Using VASP 6.6.1 with PBEsol, we computed the maximum shift of a host atom, defect formation energy and outward shift of the neighbours of 11 gallium vacancies in crystals that contain nitrogen. The table gives the values.

```
crystal     crystal structure                                      defect  max. shift of a host atom (Å)  defect formation energy (eV)  mean outward shift of neighbours (Å)
AlGaInN3                 P3m1                Ga vacancy, cell of 23 atoms                          0.128                         5.203                                 0.116
GaAlN2                   P3m1  Ga vacancy (site 2 of 2), cell of 31 atoms                          0.189                         7.424                                 0.177
Ga2B3N5                    Cm  Ga vacancy (site 2 of 2), cell of 29 atoms                          0.191                         4.940                                 0.010
Al2Ga5InN8              I-4m2  Ga vacancy (site 1 of 2), cell of 31 atoms                          0.275                         7.471                                 0.215
AlGa2PN2                 P3m1  Ga vacancy (site 2 of 4), cell of 35 atoms                          0.296                         3.156                                 0.205
AlGa3In4N8                P-4  Ga vacancy (site 2 of 2), cell of 31 atoms                          0.358                         7.054                                 0.358
GaInN2                    R3m                Ga vacancy, cell of 27 atoms                          0.392                         7.103                                 0.331
GaBSbN                   P3m1                Ga vacancy, cell of 35 atoms                          0.415                        −0.618                                 0.412
AlGaAsN                   R3m                Ga vacancy, cell of 27 atoms                          0.502                         1.112                                 0.494
AlGaPN                   Pmm2                Ga vacancy, cell of 31 atoms                          0.596                         2.410                                −0.095
Ga6AsP2N3                  Cm  Ga vacancy (site 5 of 6), cell of 23 atoms                          1.986                         2.661                                −0.083
```

The largest outward shift of the neighbours in the table was found for the Ga vacancy in AlGaAsN, at 0.494 Å. The smallest outward shift of the neighbours was that of the Ga vacancy in AlGaPN, at −0.095 Å. The defect formation energy did not follow the outward shift of the neighbours in any clear way here. For the 3 crystals that contain phosphorus, the mean outward shift of the neighbours came to 0.009 Å, compared with 0.264 Å for the others. We considered neutral defects only, with energies given for exchange of atoms with the pure elements.